# The band gap, surface energy, mean nearest-neighbour distance and ionisation energy of films that contain mercury, calculated

The table gives band gap, surface energy, mean nearest-neighbour distance and ionisation energy for 10 films that contain mercury, calculated with r2SCAN in the unnamed plane-wave code.

```
crystal             crystal structure    film  band gap (eV)  surface energy (J/m²)  mean nearest-neighbour distance (Å)  ionisation energy (eV)
HgSO4(100)                     Pmn2_1  13.1 Å          1.946                    0.4                                1.610                    7.84
ZnHg2TeS2(100)                   Imm2   8.6 Å          1.477                    0.2                                2.409                    5.75
ZnHgSe2(100)                   Pna2_1  10.7 Å          1.197                    0.3                                2.460                    5.74
MgCdHg3S5(100)                   Imm2   8.3 Å          1.433                    0.4                                2.466                    6.00
Mg2Zn2HgSe5(100)                I-4m2   8.3 Å          1.734                    0.4                                2.467                    5.74
ZnCd2Hg3Te3S3(010)                 Cm   6.5 Å          1.274                    0.3                                2.520                    5.56
CdHgTeS(11-20)                    R3m   4.4 Å          1.860                    0.2                                2.549                    5.68
HgCdSe2(100)                   Pmn2_1  11.0 Å          1.264                    0.2                                2.616                    5.79
Cd2Hg3Te3Se2(010)                  Cm   9.2 Å          1.178                    0.2                                2.672                    5.44
KHgAs(11-20)                 P6_3/mmc   4.5 Å          1.391                    0.4                                2.749                    2.85
```

A larger mean nearest-neighbour distance tends to go with a lower ionisation energy, though not in every case. HgCdSe2(100) and ZnHgSe2(100) are an exception. The mean nearest-neighbour distance of HgCdSe2(100), 2.616 Å, exceeds that of ZnHgSe2(100), 2.460 Å, yet the ionisation energy of HgCdSe2(100) is higher: 5.79 eV against 5.74 eV.